Calculated mean nearest-neighbour distance and density of states near the Fermi level for crystals of space group P4/mmm

This table holds calculated mean nearest-neighbour distance and density of states near the Fermi level for 13 crystals of space group P4/mmm. The method is PBE, and the program is VASP. Mean atomic mass is given for reference. It is determined by the formula, not computed.

```
crystal,mean nearest-neighbour distance (Å),mean atomic mass (u),DOS within 0.2 eV of the Fermi level (states/eV per atom)
Sr2GaAuO4,2.26,63.24,0.15
Cd2TeS,2.93,96.12,0.23
ZnCdPt2,2.73,141.99,0.24
Zn6Cu2CO,2.19,54.74,0.26
HgGeTeS,2.88,108.22,0.26
MgCdAg2,2.92,88.11,0.26
Zr3HfN4,2.27,63.52,0.32
Mg6Zn2CN,2.34,30.26,0.33
Sc2TiAlO6,1.98,26.08,0.34
CoMoSi4,2.36,44.54,0.36
Nb2SiC,2.42,56.48,0.53
TiAl2Co,2.56,40.19,0.79
Mn2FeSiC,2.02,41.16,0.81
```

The density of states near the Fermi level ranges from 0.15 states/eV per atom for Sr2GaAuO4 up to 0.81 states/eV per atom for Mn2FeSiC. Crystals with a higher mean atomic mass mostly have a lower density of states near the Fermi level. Compare HgGeTeS and Sr2GaAuO4. The mean atomic mass of HgGeTeS is higher, 108.22 u against 63.24 u, but its density of states near the Fermi level is higher: 0.26 states/eV per atom against 0.15 states/eV per atom. If we group by whether the crystals contain silicon, the 3 that do average 0.57 states/eV per atom in density of states near the Fermi level, and the others 0.32 states/eV per atom.